# Computed band gaps of crystals of space group P4mm

Quantum ESPRESSO 7.5 calculations with PBE+D3 give the band gaps of the 11 crystals of space group P4mm listed here. Before these calculations, each structure was relaxed with PBE+D3(BJ). Mean atomic masses derive from the chemical formulas, not from the calculations.

| crystal | band gap (eV) | mean atomic mass (u) |
|---|---|---|
| Li2Be2CS | 1.520 | 12.66 |
| MgSnO2 | 1.484 | 43.75 |
| Sr2SnPbF8 | 3.433 | 54.43 |
| AuBiO2 | 0.000 | 109.49 |
| CdSnO2 | 0.543 | 65.78 |
| Li2Be2SeC | 1.180 | 20.48 |
| ZnSnO2 | 1.487 | 54.02 |
| CuBiO2 | 0.000 | 76.13 |
| LiBiO2 | 1.539 | 61.98 |
| Li2Be2TeC | 0.000 | 28.59 |
| Ba2SnPbF8 | 3.434 | 62.71 |

Here the mean atomic mass does not follow the band gap in any evident way. Similar band gap (1.520 eV for Li2Be2CS, 1.539 eV for LiBiO2) does not imply similar mean atomic mass here: 12.66 u against 61.98 u. Crystals that contain tin (5 in total) average 2.076 eV in band gap, the others 0.707 eV.

Calculations of this kind cannot confirm that every crystal here can be made. Some exist only on paper.